I ran G0W0@PBE calculations in VASP on 18 crystals of three elements to get their minimum direct gaps. The table gives the results. Before these calculations I relaxed the structures with PBEsol. The mean atomic mass is determined by the formula and is not a computed result.

```
crystal      structure  mean atomic mass (u)  minimum direct gap (eV)
In2Si2O7          C2/m                    36                      5.0
YGaN2              R3m                    47                      2.1
B3PN2            I-4m2                    15                      2.6
LiBeP           P4/nmm                    16                      2.3
GeSnO4          P2_1/c                    43                      2.0
GaAl3N4          P-43m                    26                      4.8
Cs2SiSe3          C2/m                    88                      3.9
KZnAs            P-6m2                    60                      1.1
OsTeSe          Pmn2_1                   132                      1.0
KLiS2         P6_3/mmc                    28                      2.7
Bi2SeO2         I4/mmm                   106                      2.1
HfGe3O8          P-42m                    44                      3.4
Al5InAs6            Cm                    58                      2.2
ScPtSb    half-Heusler                   121                      0.9
Li4BrCl3          C2/m                    27                      8.1
NaGaH4        P4_2/nmc                    16                      6.1
NaHO              Pbcm                    13                      6.3
NaLi2H3          P-3m1                     7                      5.9
```

I see the mean atomic mass and the minimum direct gap moving in opposite directions in most cases: a crystal with a higher mean atomic mass usually has a smaller minimum direct gap. An exception I find is In2Si2O7, whose mean atomic mass (36 u) is higher than that of B3PN2 (15 u) while its minimum direct gap (5.0 eV) is larger than that of B3PN2 (2.6 eV).